Let's start with the table. It holds the ionisation energy and band gap of 14 films with (0001) faces, all computed with HSE06@PBE in GPAW 26.7.0. We took the structures as relaxed with PBEsol and did not relax them again.

| crystal | crystal structure | film | ionisation energy (eV) | band gap (eV) |
|---|---|---|---|---|
| CO2(0001) | P3_221 | 4.6 Å | 10.654 | 7.67 |
| SiO2(0001) | P3_221 | 10.9 Å | 9.751 | 5.68 |
| AlGaO3(0001) | R-3 | 17.7 Å | 7.938 | 5.60 |
| MgSnO3(0001) | R-3 | 9.4 Å | 7.421 | 4.69 |
| SnO2(0001) | P3_121 | 8.3 Å | 8.784 | 3.40 |
| C(0001) | P6_3/mmc | 8.3 Å, H-capped | 3.929 | 3.25 |
| Lu2S3(0001) | R-3c | 6.0 Å | 5.421 | 2.80 |
| In2O3(0001) | R-3c | 14.5 Å | 7.545 | 2.68 |
| Si3N4(0001) | P6_3/m | 4.4 Å | 6.737 | 2.66 |
| Se2C5O8(0001) | – | 8 Å, Se at the surface | 5.676 | 2.64 |
| Sn3N4(0001) | P6_3/m | 3.4 Å | 6.917 | 2.24 |
| Ga2Se3(0001) | P6_122 | 9.6 Å | 6.333 | 2.10 |
| Rh2O3(0001) | R-3c | 9.2 Å | 6.002 | 1.68 |
| SiGe(0001) | P6_3/mmc | 19.3 Å, H-capped | 4.772 | 1.39 |

As a rough pattern, crystals with a higher ionisation energy also tend to have a larger band gap, though not every pair follows it. One pair that breaks the pattern is Sn3N4(0001) and C(0001). The ionisation energy of Sn3N4(0001) is 6.917 eV and that of C(0001) is 3.929 eV, yet the band gap of Sn3N4(0001), 2.24 eV, is smaller than the 3.25 eV of C(0001). Ga2Se3(0001) and Lu2S3(0001) break the pattern too. Ga2Se3(0001) has the higher ionisation energy of the two (6.333 eV against 5.421 eV), but its band gap of 2.10 eV is smaller than the 2.80 eV of Lu2S3(0001). The band gap is largest for CO2(0001) (7.67 eV) and smallest for SiGe(0001) (1.39 eV).